## Point defects in crystals that contain tellurium: density of states near the Fermi level and maximum atomic spin moment

This table gives calculated density of states near the Fermi level and maximum atomic spin moment of 6 point defects in crystals that contain tellurium. The calculations were done with r2SCAN in VASP 6.6.1. Before these calculations, the structures were relaxed with rev-vdW-DF2.

| crystal | crystal structure | defect | DOS within 0.4 eV of the Fermi level (states/eV per atom) | max. spin moment of an atom (μB) |
|---|---|---|---|---|
| Pt3TeSe2S3 | Cm | Fe-doped, cell of 27 atoms | 0.2 | 1.2 |
| TiPtTe2Se2 | P-3m1 | 25% Br | 0.6 | 0.3 |
| NbMoTe2Se2 | P3m1 | Fe-doped, cell of 24 atoms | 0.4 | 2.7 |
| FeTe | Cmme | Ga-doped, −2.4% biaxial strain in the (001) plane, cell of 32 atoms | 0.6 | 2.8 |
| CrMoTe4 | P-6m2 | Te vacancy (next to 3 Cr), cell of 23 atoms | 0.2 | 3.1 |
| CrTe2 | P-3m1 | Te vacancy, cell of 26 atoms | 0.5 | 3.2 |

Across these crystals, the maximum atomic spin moment varies without a clear dependence on the density of states near the Fermi level. No crystal in the table exceeds the maximum atomic spin moment of the Te vacancy in CrTe2, 3.2 μB, and none falls below that of TiPtTe2Se2 with 25% Br, 0.3 μB.